This brief covers 15 magnesium vacancies. The defect formation energy, maximum shift of a host atom and outward shift of the neighbours in the table come from my PBEsol calculations in VASP.

| crystal | crystal structure | defect | defect formation energy (eV) | max. shift of a host atom (Å) | mean outward shift of neighbours (Å) |
|---|---|---|---|---|---|
| Mg4SiGeO8 | P3m1 | Mg vacancy (site 2 of 2), cell of 27 atoms | 10.4 | 0.08 | 0.07 |
| MgTa2O6 | P4_2/mnm | Mg vacancy, cell of 35 atoms | 9.1 | 0.14 | 0.09 |
| MgGeN2 | P3m1 | Mg vacancy, cell of 35 atoms | 6.2 | 0.07 | 0.00 |
| MgCdS2 | P3m1 | Mg vacancy, cell of 35 atoms | 6.0 | 0.14 | −0.01 |
| MgAl2S4 | Pnma | Mg vacancy, cell of 27 atoms | 5.8 | 0.18 | 0.04 |
| Mg3Zn4SeS6 | Cm | Mg vacancy (site 1 of 3), cell of 27 atoms | 5.7 | 0.18 | −0.03 |
| Mg6Te2SeS3 | Pmm2 | Mg vacancy (site 5 of 6), cell of 23 atoms | 5.4 | 0.25 | −0.01 |
| MgCd2SeS2 | Cm | Mg vacancy, −2.4% biaxial strain in the (11-20) plane, cell of 23 atoms | 5.4 | 0.25 | −0.04 |
| Mg3Pb2As2O2 | I4/mmm | Mg vacancy (4-fold site), cell of 35 atoms | 5.3 | 0.59 | 0.12 |
| CaMg3H8 | Immm | Mg vacancy (site 1 of 2), cell of 23 atoms | 4.9 | 0.86 | 0.37 |
| Mg2Zn3CdSe6 | P3m1 | Mg vacancy (site 1 of 2), cell of 35 atoms | 4.8 | 0.23 | −0.21 |
| Mg2Zn4Te3Se3 | P3m1 | Mg vacancy (next to 3 Se and 1 Te), cell of 35 atoms | 4.1 | 0.27 | −0.20 |
| KNaMg2As2 | P4mm | Mg vacancy, cell of 23 atoms | 3.1 | 0.11 | 0.05 |
| Li2Mg3As2Se | P4/mmm | Mg vacancy (6-fold site), cell of 31 atoms | 2.6 | 0.30 | 0.14 |
| Mg6SnAs | Amm2 | Mg vacancy (next to 10 Mg and 2 Sn), cell of 31 atoms | 0.3 | 0.94 | −0.14 |

The highest defect formation energy in the table belongs to the Mg vacancy in Mg4SiGeO8, at 10.4 eV, and the lowest to the Mg vacancy in Mg6SnAs, at 0.3 eV. Where the defect formation energy is higher, the maximum shift of a host atom is usually smaller. The Mg vacancy in Mg6Te2SeS3 and the Mg vacancy in KNaMg2As2 do not fit the tendency. With 5.4 eV against 3.1 eV, the Mg vacancy in Mg6Te2SeS3 has the higher defect formation energy, while its maximum shift of a host atom of 0.25 Å is larger than the 0.11 Å of the Mg vacancy in KNaMg2As2. The crystals that contain oxygen, 3 in number, average 8.3 eV in defect formation energy, while the rest average 4.5 eV.